### The band gaps of crystals of space group F-43m that contain oxygen

Below are calculated values of the band gaps for 6 crystals of space group F-43m that contain oxygen. The method is LDA, and the program is CP2K 2026.2. All structures had first been relaxed with PBEsol. The mean atomic mass depends only on the formula, not on the calculations.

```
crystal    mean atomic mass (u)  band gap (eV)
Ga4CdCuO8                 41.63           0.00
Ga4CdSnO8                 45.57           0.37
ZnGa4CdO8                 41.76           1.94
MgGa4CdO8                 38.83           2.21
MgAl4CdO8                 26.62           3.52
MgZnAl4O8                 23.26           4.38
```

The band gap of MgZnAl4O8 is 4.38 eV, the largest in the table. The band gap of Ga4CdCuO8 is 0.00 eV, the smallest. The band gap and the mean atomic mass tend to move in opposite directions. Where the band gap is larger, the mean atomic mass is mostly lower. Ga4CdSnO8 does not fit the pattern when set beside Ga4CdCuO8. Its band gap is larger (0.37 eV against 0.00 eV). Its mean atomic mass is higher (45.57 u against 41.63 u). The band gap averages 3.37 eV over the 3 crystals that contain magnesium. Over the rest it averages 0.77 eV.